For 6 point defects in crystals that contain silicon, we calculated the maximum atomic spin moment and maximum gap near the Fermi level with DD-RSH-CAM, using VASP, and the results are collected in the table below. Before these calculations, the structures had been relaxed with r2SCAN.

<table>
<tr><th>crystal</th><th>crystal structure</th><th>defect</th><th>max. spin moment of an atom (μB)</th><th>max. gap near the Fermi level (eV)</th></tr>
<tr><td>Mg2SiO4</td><td>Cmc2_1</td><td>Ga-doped, cell of 42 atoms</td><td>0.417</td><td>5.781</td></tr>
<tr><td>ZnSiO3</td><td>R-3</td><td>In-doped, cell of 40 atoms</td><td>0.161</td><td>5.361</td></tr>
<tr><td>SiC</td><td>P6_3mc</td><td>3.12% O</td><td>0.000</td><td>1.094</td></tr>
<tr><td>In2Si2O7</td><td>Fd-3m</td><td>Cd-doped, cell of 44 atoms</td><td>0.157</td><td>3.720</td></tr>
<tr><td>SiO2</td><td>rutile</td><td>6.25% H</td><td>0.216</td><td>5.448</td></tr>
<tr><td>Sc2Si2O7</td><td>C2/m</td><td>16.7% Pb</td><td>0.347</td><td>4.159</td></tr>
</table>

Among these crystals, Ga-doped Mg2SiO4 has the largest maximum gap near the Fermi level at 5.781 eV, while SiC with 3.12% O has the smallest at 1.094 eV. There is a broad tendency for the maximum atomic spin moment to be larger in crystals whose maximum gap near the Fermi level is larger. Compare In-doped ZnSiO3 with Sc2Si2O7 with 16.7% Pb. The maximum gap near the Fermi level is larger for In-doped ZnSiO3 (5.361 eV against 4.159 eV), but the maximum atomic spin moment of In-doped ZnSiO3 is smaller (0.161 μB against 0.347 μB).